### Results for density, band gap, formation energy and mean nearest-neighbour distance of crystals that contain sulfur

The table lists the density, band gap, formation energy and mean nearest-neighbour distance of 13 crystals that contain sulfur, as calculated with vdW-DF3-opt1 in Quantum ESPRESSO.

```
crystal	density (g/cm³)	band gap (eV)	formation energy (eV/atom)	mean nearest-neighbour distance (Å)
Al2TeSeS (Cc)	3.7	2.432	-0.8511	2.3756
Ga2TeSeS (Cc)	4.7	1.581	-0.5401	2.3904
Zn2InCuS4 (I-42m)	4.5	0.715	-0.7376	2.3191
AgGaS2 (P3m1)	5.4	0.681	-0.4784	2.4375
AgGaS2 (R3m)	5.3	0.546	-0.4400	2.4274
ZnInCdCuS4 (I-4)	4.7	0.438	-0.6855	2.3497
ZrSeS (P2/m)	4.8	0.240	-1.5498	2.6000
CdSn4S5 (I4)	5.3	0.218	-0.5870	2.7584
InCd2CuS4 (I-42m)	4.8	0.182	-0.6330	2.3775
Zr2TeSeS2 (Pm)	5.0	0.000	-1.4206	2.6272
GeSb2S4 (I-4m2)	4.6	0.000	-0.2898	2.6957
Sc2GeS (R-3m)	4.3	0.000	-1.5093	2.6505
Zr2TeSeS2 (P2/m)	5.0	0.000	-1.4197	2.6350
```

A tendency is seen for the band gap to fall as the mean nearest-neighbour distance rises: a larger mean nearest-neighbour distance mostly goes with a smaller band gap. This tendency is not followed by CdSn4S5 and Zr2TeSeS2 (Pm). Although CdSn4S5 has the larger mean nearest-neighbour distance (2.7584 Å, compared with 2.6272 Å for Zr2TeSeS2 (Pm)), its band gap of 0.218 eV is larger than the 0.000 eV of Zr2TeSeS2 (Pm). Ga2TeSeS and ZnInCdCuS4 also depart from the tendency. Although a larger mean nearest-neighbour distance is obtained for Ga2TeSeS (2.3904 Å, compared with 2.3497 Å for ZnInCdCuS4), its band gap of 1.581 eV is larger than the 0.438 eV found for ZnInCdCuS4. The 4 crystals that contain tellurium have a mean band gap of 1.003 eV. For the others, the mean is 0.336 eV. The mean nearest-neighbour distance is nearly the same for Al2TeSeS (2.3756 Å) and InCd2CuS4 (2.3775 Å), but the band gap differs clearly: 2.432 eV against 0.182 eV.